Using CP2K at the PBE level, we calculated the surface energy and work function of 10 films that contain palladium. The table summarizes the results.

| crystal | crystal structure | film | surface energy (J/m²) | work function (eV) |
|---|---|---|---|---|
| LaPd3(111) | Cu3Au type | 9.8 Å | 1.09 | 3.49 |
| PdPtSi2(100) | Pmn2_1 | 5.4 Å | 1.41 | 4.72 |
| CoPdSi2(100) | P2_1 | 13.9 Å | 0.84 | 4.68 |
| LaPd2Sb2(100) | P4/nmm | 7.0 Å | 0.75 | 4.06 |
| PdTeSe(010) | C2/m | 5.9 Å | 0.55 | 4.86 |
| TiPd(100) | Pmma | 11.5 Å | 1.73 | 4.16 |
| Lu2InPd2(100) | P4/mbm | 7.5 Å | 1.29 | 3.21 |
| PdRuSi4(11-20) | R-3m | 6.0 Å | 1.20 | 4.71 |
| PdPtGe2(100) | Pmn2_1 | 5.5 Å | 1.15 | 4.38 |
| FePd(11-20) | WC type | 8.2 Å | 1.54 | 4.17 |

Across these crystals, the surface energy does not follow the work function in any evident way. PdTeSe(010) has the largest work function in the table at 4.86 eV, while Lu2InPd2(100) has the smallest at 3.21 eV.

For the 3 crystals that contain silicon, the work function averages 4.70 eV, compared with 4.05 eV for the rest. With similar work functions of 4.72 eV and 4.68 eV, PdPtSi2(100) and CoPdSi2(100) still differ markedly in surface energy: 1.41 J/m² against 0.84 J/m².